Crystals of space group P6_3/mmc: mean nearest-neighbour distance, minimum direct gap and density

For 11 crystals of space group P6_3/mmc we computed the mean nearest-neighbour distance, minimum direct gap and density with PBE+D3 in CP2K, and the results are collected in the table. We list the mean atomic mass as well, but it is fixed by the formula and not computed in these runs.

| crystal | mean nearest-neighbour distance (Å) | mean atomic mass (u) | minimum direct gap (eV) | density (g/cm³) |
|---|---|---|---|---|
| LaAgO2 | 2.162 | 70 | 2.8 | 5.89 |
| SrO | 2.471 | 52 | 2.6 | 4.20 |
| AlAgO2 | 1.975 | 42 | 2.4 | 6.22 |
| AgBiO2 | 2.171 | 87 | 1.6 | 7.60 |
| GaAgO2 | 2.043 | 52 | 1.6 | 7.04 |
| GaInO3 | 2.014 | 47 | 1.5 | 6.46 |
| NaS | 2.534 | 28 | 1.2 | 2.08 |
| LiCuS | 2.411 | 34 | 0.9 | 3.95 |
| K3Sb | 3.538 | 60 | 0.5 | 2.28 |
| GaTe | 2.571 | 99 | 0.4 | 5.25 |
| InTe | 2.836 | 121 | 0.2 | 5.48 |

The largest minimum direct gap belongs to LaAgO2 (2.8 eV), the smallest minimum direct gap to InTe (0.2 eV). Crystals with a larger minimum direct gap tend to have a smaller mean nearest-neighbour distance, though this is not a strict rule. Compare SrO with GaInO3. Although SrO has a larger minimum direct gap (2.6 eV versus 1.5 eV), its mean nearest-neighbour distance is larger (2.471 Å versus 2.014 Å). Another exception appears when LaAgO2 is compared with AlAgO2. Although LaAgO2 has the larger minimum direct gap of the two (2.8 eV versus 2.4 eV), its mean nearest-neighbour distance of 2.162 Å is larger than the value of 1.975 Å found for AlAgO2.